Collected below are 18 crystals that contain selenium and their volume per atom, elastic constant C11, density and elastic constant C33, each value the result of a PBEsol calculation in VASP.

```json
[
  {"crystal": "Li3TaSe3S", "structure": "R3m", "volume per atom (Å³)": 29.19, "C11 (GPa)": 17.31, "density (g/cm³)": 3.3, "C33 (GPa)": 15},
  {"crystal": "Na4SrSe2I2", "structure": "P4/mmm", "volume per atom (Å³)": 34.86, "C11 (GPa)": 24.85, "density (g/cm³)": 3.1, "C33 (GPa)": 24},
  {"crystal": "Mg5Te4Se", "structure": "I-4", "volume per atom (Å³)": 31.80, "C11 (GPa)": 51.88, "density (g/cm³)": 3.7, "C33 (GPa)": 48},
  {"crystal": "K2Ag2TeSe", "structure": "P4mm", "volume per atom (Å³)": 27.24, "C11 (GPa)": 55.54, "density (g/cm³)": 5.1, "C33 (GPa)": 42},
  {"crystal": "Hg2TeSe", "structure": "R3m", "volume per atom (Å³)": 31.78, "C11 (GPa)": 68.76, "density (g/cm³)": 7.9, "C33 (GPa)": 75},
  {"crystal": "BeAg2SnSe4", "structure": "I-42m", "volume per atom (Å³)": 23.82, "C11 (GPa)": 69.55, "density (g/cm³)": 5.7, "C33 (GPa)": 87},
  {"crystal": "MgHgSe2", "structure": "P6_3mc", "volume per atom (Å³)": 27.58, "C11 (GPa)": 70.75, "density (g/cm³)": 5.8, "C33 (GPa)": 76},
  {"crystal": "GaIn2Te2Se", "structure": "P3m1", "volume per atom (Å³)": 26.17, "C11 (GPa)": 77.69, "density (g/cm³)": 6.7, "C33 (GPa)": 67},
  {"crystal": "Zn3HgSe4", "structure": "P3m1", "volume per atom (Å³)": 23.95, "C11 (GPa)": 88.97, "density (g/cm³)": 6.2, "C33 (GPa)": 116},
  {"crystal": "SnPb2Se3", "structure": "P-3m1", "volume per atom (Å³)": 27.56, "C11 (GPa)": 93.23, "density (g/cm³)": 7.7, "C33 (GPa)": 78},
  {"crystal": "NaCuSe", "structure": "P4/nmm", "volume per atom (Å³)": 18.41, "C11 (GPa)": 94.74, "density (g/cm³)": 5.0, "C33 (GPa)": 68},
  {"crystal": "SnPb4Se2S3", "structure": "I4/mmm", "volume per atom (Å³)": 26.42, "C11 (GPa)": 96.25, "density (g/cm³)": 7.6, "C33 (GPa)": 144},
  {"crystal": "Sn4PbSe5", "structure": "I4/mmm", "volume per atom (Å³)": 26.75, "C11 (GPa)": 96.40, "density (g/cm³)": 6.7, "C33 (GPa)": 145},
  {"crystal": "Cd3TeSe2", "structure": "P-3m1", "volume per atom (Å³)": 23.90, "C11 (GPa)": 98.67, "density (g/cm³)": 7.2, "C33 (GPa)": 98},
  {"crystal": "CuSe", "structure": "P4_2/mmc", "volume per atom (Å³)": 20.52, "C11 (GPa)": 105.99, "density (g/cm³)": 5.8, "C33 (GPa)": 172},
  {"crystal": "ZnBeTeSe", "structure": "R3m", "volume per atom (Å³)": 22.41, "C11 (GPa)": 113.30, "density (g/cm³)": 5.2, "C33 (GPa)": 126},
  {"crystal": "AlGaSe3", "structure": "R3c", "volume per atom (Å³)": 20.79, "C11 (GPa)": 130.05, "density (g/cm³)": 5.3, "C33 (GPa)": 133},
  {"crystal": "Ge4Se3S", "structure": "P4/mmm", "volume per atom (Å³)": 20.92, "C11 (GPa)": 132.62, "density (g/cm³)": 5.6, "C33 (GPa)": 191}
]
```

As a rule, elastic constant C11 and elastic constant C33 rise together in this table. The tendency has exceptions, among them NaCuSe and BeAg2SnSe4. Although the elastic constant C11 of NaCuSe is higher, at 94.74 GPa against 69.55 GPa, its elastic constant C33 is lower: 68 GPa against 87 GPa. Ge4Se3S tops the list for elastic constant C11 with 132.62 GPa, while Li3TaSe3S comes last with 17.31 GPa. Although NaCuSe and Sn4PbSe5 share nearly the same elastic constant C11 (94.74 GPa and 96.40 GPa), they differ clearly in elastic constant C33, with 68 GPa and 145 GPa.